### Point defects in crystals that contain copper: distance to the site's neighbours, change in volume per atom and density of states near the Fermi level

What follows is a table of 7 point defects in crystals that contain copper. The distance to the site's neighbours, change in volume per atom and density of states near the Fermi level given for each were calculated in VASP with r2SCAN.

```
crystal  crystal structure                      defect  mean distance to neighbours (Å)  change in volume (%)  DOS within 0.4 eV of the Fermi level (states/eV per atom)
CuAuSn2               P3m1                    16.7% In                             2.74                -0.716                                                      0.324
ZrCuSi2             P4/nmm                      25% Hf                             2.85                -0.662                                                      0.348
MgCu4Sn              F-43m  Ga-doped, cell of 24 atoms                             2.93                -0.195                                                      0.176
AlCu2Ag                 Pm                      25% Au                             2.75                 0.015                                                      0.255
ZnCu             CsCl type  Mg-doped, cell of 32 atoms                             2.60                 1.034                                                      0.245
CuPt                  R-3m                      25% Ag                             2.70                 1.566                                                      0.425
BaCuO2                Cmcm                       25% N                             1.83                 1.901                                                      0.451
```

Of all the crystals in the table, BaCuO2 with 25% N has the largest change in volume per atom, 1.901 %, and CuAuSn2 with 16.7% In the smallest, -0.716 %. On the whole, the distance to the site's neighbours is smaller where the change in volume per atom is larger. This is a tendency, not a strict law. One departure from the rule is found in Ga-doped MgCu4Sn, whose change in volume per atom of -0.195 % is larger than the -0.716 % of CuAuSn2 with 16.7% In, while its distance to the site's neighbours of 2.93 Å is larger than the 2.74 Å of CuAuSn2 with 16.7% In.